**In-plane Young's modulus and mean nearest-neighbour distance of single layers**

The table lists the in-plane Young's modulus and mean nearest-neighbour distance of 8 single layers. All values were calculated with PET-MAD-S 1.6 in UPET 0.3.1.

```
crystal,in-plane Young's modulus (N/m),mean nearest-neighbour distance (Å)
SiC,158.3,1.7861
MgO,115.5,1.9862
Al2TeSe,63.5,2.5225
Ga2TeSe,63.0,2.5065
GeSnSe4,51.7,2.6113
In2TeSe,45.6,2.7184
ZnAlGaP2I2,26.0,2.3799
GeSnTe4,23.6,2.8652
```

SiC came out with the highest in-plane Young's modulus (158.3 N/m), while GeSnTe4 had the lowest (23.6 N/m). A higher in-plane Young's modulus tended to go with a smaller mean nearest-neighbour distance in this table. An example that did not follow was Al2TeSe against ZnAlGaP2I2. The in-plane Young's modulus was 63.5 N/m for Al2TeSe and 26.0 N/m for ZnAlGaP2I2, yet the mean nearest-neighbour distance of Al2TeSe (2.5225 Å) was larger than that of ZnAlGaP2I2 (2.3799 Å). The mean in-plane Young's modulus was 48.9 N/m for the 4 crystals that contain tellurium and 87.9 N/m for the rest.